Table of mean nearest-neighbour distance and surface energy for films with (11-20) faces

We ran SevenNet-0 calculations in SevenNet for 9 films with (11-20) faces. The table shows the resulting mean nearest-neighbour distance and surface energy.

| crystal | crystal structure | film | mean nearest-neighbour distance (Å) | surface energy (J/m²) |
|---|---|---|---|---|
| LaYO3(11-20) | P3m1 | 3.8 Å | 2.182 | 0.871 |
| CoNiCu(11-20) | P3m1 | 6.3 Å | 2.402 | 1.860 |
| Al2SbAs(11-20) | R3m | 10.5 Å | 2.497 | 0.461 |
| Al3CuPt(11-20) | P3m1 | 8.4 Å | 2.500 | 0.930 |
| CdHgS2(11-20) | P3m1 | 8.4 Å | 2.509 | 0.208 |
| TiSe(11-20) | NiAs type | 8.4 Å | 2.517 | 0.623 |
| NiPt(11-20) | R-3m | 6.7 Å | 2.541 | 2.043 |
| Zr3Hf(11-20) | P-6m2 | 7.9 Å | 2.961 | 1.547 |
| Bi(11-20) | R-3m | 11.5 Å | 3.064 | 0.240 |

Bi(11-20) has the largest mean nearest-neighbour distance here (3.064 Å). LaYO3(11-20) has the smallest (2.182 Å). The mean nearest-neighbour distance does not follow the surface energy in any obvious way.